# Crystals of space group P-4m2 that contain selenium and their lattice parameter a and effective electron mass

The table lists the lattice parameter a and effective electron mass of 6 crystals of space group P-4m2 that contain selenium, calculated with r2SCAN in the unnamed plane-wave code.

```
crystal      a (Å)  electron mass (mₑ)
Sr2CdSe2F2   4.085                0.30
Al3AuAs2Se2  4.005                0.13
Ca2CdSe2F2   3.901                0.30
MgCdSe2      4.280                0.17
Ba2CdSe2F2   4.290                0.33
Sc3AgAs2Se2  4.317                1.43
```

Among these crystals, Sc3AgAs2Se2 has the largest lattice parameter a (4.317 Å) and Ca2CdSe2F2 the smallest lattice parameter a (3.901 Å). Effective electron mass and lattice parameter a are positively correlated in this set: crystals whose effective electron mass is larger mostly have a larger lattice parameter a. The trend does not hold for Ca2CdSe2F2 and MgCdSe2. Although the effective electron mass of Ca2CdSe2F2, 0.30 mₑ, is larger than that of MgCdSe2, 0.17 mₑ, the lattice parameter a of Ca2CdSe2F2 (3.901 Å) is smaller than that of MgCdSe2 (4.280 Å). The lattice parameter a increases steadily along the series Ca2CdSe2F2 3.901 Å, Sr2CdSe2F2 4.085 Å, Ba2CdSe2F2 4.290 Å, which descends one group of the periodic table.